Crystals of space group R-3m, calculated Fermi velocity and density of states near the Fermi level

Calculated values (PBEsol+SOC, VASP) of the Fermi velocity and density of states near the Fermi level are tabulated for 7 crystals of space group R-3m. The calculations used structures previously relaxed with r2SCAN.

| crystal | mean Fermi velocity (×10⁵ m/s) | DOS within 0.2 eV of the Fermi level (states/eV per atom) |
|---|---|---|
| NbMo | 5.8 | 0.89 |
| Si3Ge | 8.3 | 0.45 |
| SiSn | 4.4 | 0.23 |
| Si3Sn | 7.9 | 0.52 |
| InAg | 11.4 | 0.37 |
| Si3C | 6.9 | 0.40 |
| InCuSe2 | 4.6 | 0.49 |

The density of states near the Fermi level of NbMo, 0.89 states/eV per atom, is the highest density of states near the Fermi level in the table. At the other end stands SiSn with 0.23 states/eV per atom. No clear relation between the density of states near the Fermi level and the Fermi velocity is seen in this table. A mean density of states near the Fermi level of 0.40 states/eV per atom is found for the 4 crystals that contain silicon, against 0.58 states/eV per atom for the rest.